# Crystals of two elements, volume per atom and density from calculation

The table lists the volume per atom and density of 10 crystals of two elements, calculated with PBE in VASP. The mean atomic mass is not a calculated quantity. It follows directly from the chemical formula. The densities reported here are likely slightly low, since PBE usually gives volumes slightly above measured ones.

```
crystal   structure  volume per atom (Å³)  mean atomic mass (u)  density (g/cm³)
Ir4Ru      P6_3/mmc                  14.4                173.99             20.1
Ta5Si        P4/mmm                  17.4                155.47             14.8
Cd3W         I4/mmm                  19.6                130.27             11.0
Rh3B     Cu3Au type                  12.5                 79.89             10.6
Tl2B         I4/mcm                  22.5                139.86             10.3
Hg2O         Cmc2_1                  24.2                139.06              9.5
In2O         P4/mmm                  20.2                 81.88              6.7
Zr2F       P4_2/nmc                  18.8                 67.15              5.9
Zr2Cl         P-6m2                  21.2                 72.63              5.7
LiY3          Im-3m                  30.4                 68.41              3.7
```

Ir4Ru has the highest density in the table (20.1 g/cm³), and LiY3 has the lowest density (3.7 g/cm³). The data show a general trend of mean atomic mass rising with density. For Cd3W and Tl2B the trend does not hold: Cd3W has the higher density (11.0 g/cm³, 10.3 g/cm³ for Tl2B), and its mean atomic mass of 130.27 u is lower than the 139.86 u of Tl2B. Despite heavier atoms, Tl2B falls below Cd3W in density. This follows from the larger volume per atom, 22.5 Å³ against 19.6 Å³, as density is the ratio of mean atomic mass to volume per atom.